Calculated with PBEsol in the unnamed plane-wave code, the outward shift of the neighbours, defect formation energy and maximum shift of a host atom of 11 point defects in crystals that contain carbon are set out below.

| crystal | crystal structure | defect | mean outward shift of neighbours (Å) | defect formation energy (eV) | max. shift of a host atom (Å) |
|---|---|---|---|---|---|
| HfSiC2 | Cm | Hf-on-Si antisite (site 3 of 4), cell of 32 atoms | 0.2 | -0.51 | 0.28 |
| YRh3C | Pm-3m | C vacancy, cell of 39 atoms | 0.0 | -0.30 | 0.06 |
| YC6 | P6_3/mmc | Y vacancy, cell of 41 atoms | -0.1 | 0.29 | 0.13 |
| Hf2Ti3CN4 | R-3m | N vacancy (next to 6 Ti), cell of 39 atoms | 0.1 | 2.77 | 0.09 |
| Si2C3 | R3m | C vacancy (site 1 of 6), cell of 39 atoms | 0.0 | 3.43 | 0.09 |
| CsCuC2 | P4_2/mmc | Cu vacancy, cell of 31 atoms | 0.0 | 3.43 | 0.11 |
| FeCO3 | R-3c | O vacancy, cell of 29 atoms | -0.2 | 4.04 | 0.78 |
| SnC | P6_3mc | Sn-on-C antisite (site 1 of 3), cell of 48 atoms | 0.3 | 4.55 | 0.54 |
| ZrHfCN | P4/mmm | Hf vacancy, cell of 31 atoms | 0.1 | 5.00 | 0.12 |
| ZrTaC2 | C2/m | Zr vacancy, cell of 31 atoms | 0.1 | 6.63 | 0.09 |
| Hf3TiC4 | C2/m | Hf vacancy (site 1 of 2), cell of 31 atoms | 0.1 | 9.59 | 0.08 |

Within this set of crystals, the maximum shift of a host atom cannot be read off from the defect formation energy. The maximum shift of a host atom ranges from 0.06 Å for the C vacancy in YRh3C to 0.78 Å for the O vacancy in FeCO3. All defects are taken to be neutral, with energies referred to exchange of atoms with the pure elements.